Calculated density, mean nearest-neighbour distance and minimum direct gap for crystals of two elements

The following 8 crystals of two elements were calculated with r2SCAN+D3(BJ) in VASP 6.6.1, and the table reports their density, mean nearest-neighbour distance and minimum direct gap.

```
crystal               density (g/cm³)  mean nearest-neighbour distance (Å)  minimum direct gap (eV)
LaN (rock salt)                 6.895                               2.6407                     0.17
ZrSe2 (I4_1/amd)                5.257                               2.6598                     0.44
Tl2O (R-3m)                    10.272                               2.5324                     0.93
CuF2 (Pbca)                     5.255                               1.9086                     1.66
Mg2Ge (antifluorite)            3.197                               2.7346                     1.80
CaTe (rock salt)                4.361                               3.1722                     3.03
CS2 (R-3c)                      1.622                               1.5473                     3.25
SiBr4 (P-43m)                   3.263                               2.1934                     4.11
```

In general, the minimum direct gap falls as the density rises, though not in every case. One departure concerns Tl2O and LaN. The density is 10.272 g/cm³ for Tl2O and 6.895 g/cm³ for LaN, while the minimum direct gap is 0.93 eV and 0.17 eV respectively, so the minimum direct gap of Tl2O is larger despite the higher density. The minimum direct gaps range from 0.17 eV for LaN to 4.11 eV for SiBr4.